### Maximum zone-centre phonon frequency without LO shift, density and bulk modulus of crystals that contain tin

The table below lists the maximum zone-centre phonon frequency without LO shift, density and bulk modulus of 14 crystals that contain tin. All values were calculated with PBEsol in the unnamed code.

| crystal | structure | max. phonon at Γ, no LO shift (cm⁻¹) | density (g/cm³) | bulk modulus (GPa) |
|---|---|---|---|---|
| Sn3P4 | P6_3/m | 373 | 3.955 | 41 |
| PtSn3SeS7 | R3m | 335 | 5.138 | 42 |
| Ag2SnTe2Se | Cmc2_1 | 193 | 6.069 | 47 |
| Sn3Se2S | Immm | 172 | 5.939 | 57 |
| MgAuSn | P6_3mc | 217 | 8.574 | 66 |
| Sr2MnSnO6 | P-3m1 | 644 | 5.329 | 72 |
| Si4Sn | C2/m | 488 | 3.409 | 79 |
| Si5Sn | R32 | 310 | 4.139 | 85 |
| NiCuAg2Sn4 | C2/m | 213 | 8.521 | 88 |
| GeSn4C3 | P-4m2 | 564 | 6.516 | 102 |
| Si2GeSnC2 | P3m1 | 789 | 4.886 | 117 |
| Ba3Ti2SnO9 | P-3m1 | 742 | 6.566 | 170 |
| Ge3Sn3N8 | Imm2 | 812 | 7.008 | 196 |
| SiGeSnN4 | Cm | 822 | 6.257 | 228 |

Comparing any two crystals in the table, the one with the higher bulk modulus will usually have the higher maximum zone-centre phonon frequency without LO shift too. This is a general pattern rather than a rule without exceptions. One exception is given by NiCuAg2Sn4 and Sn3P4, with values of bulk modulus of 88 GPa and 41 GPa and values of maximum zone-centre phonon frequency without LO shift of 213 cm⁻¹ and 373 cm⁻¹. Here the crystal with the higher bulk modulus, NiCuAg2Sn4, has the lower maximum zone-centre phonon frequency without LO shift.

The 4 crystals that contain germanium have a mean bulk modulus of 161 GPa, while the rest have a mean of 75 GPa. The crystal with the highest bulk modulus is SiGeSnN4 (228 GPa), and the one with the lowest bulk modulus is Sn3P4 (41 GPa).